### Computed electron affinity, ionisation energy and minimum direct gap of films with (10-11) faces

I calculated electron affinity, ionisation energy and minimum direct gap for 9 films with (10-11) faces with HSE06, using VASP 6.6.1. The results are collected in the table below.

| crystal | crystal structure | film | electron affinity (eV) | ionisation energy (eV) | minimum direct gap (eV) |
|---|---|---|---|---|---|
| SrTa2O6(10-11) | P-31m | 10.4 Å | 2.2 | 8.2 | 6.04 |
| Sc6TeO12(10-11) | R-3 | 11.8 Å | 2.5 | 7.2 | 4.71 |
| TiZnO3(10-11) | R-3 | 16.7 Å | 3.1 | 7.8 | 4.68 |
| MgGeO3(10-11) | R-3 | 16.4 Å | 2.7 | 7.1 | 4.34 |
| Hf2CN4(10-11) | P-3m1 | 14.2 Å | 2.5 | 6.2 | 3.87 |
| ZnGeO3(10-11) | R-3 | 16.5 Å | 4.5 | 8.1 | 3.62 |
| Si(10-11) | P6_3/mmc | 4.4 Å, H-capped | 3.0 | 5.6 | 2.76 |
| SrMg2As2(10-11) | P-3m1 | 16.9 Å | 2.1 | 4.2 | 2.18 |
| La2O3(10-11) | P-3m1 | 11.8 Å | 1.0 | 2.8 | 2.01 |

Of all the crystals, SrTa2O6(10-11) has the largest minimum direct gap, at 6.04 eV, and La2O3(10-11) has the smallest, at 2.01 eV. On the whole, a higher ionisation energy goes with a larger minimum direct gap in this table. An exception is ZnGeO3(10-11): its ionisation energy (8.1 eV) is higher than that of Sc6TeO12(10-11) (7.2 eV), yet its minimum direct gap (3.62 eV) is smaller than that of Sc6TeO12(10-11) (4.71 eV).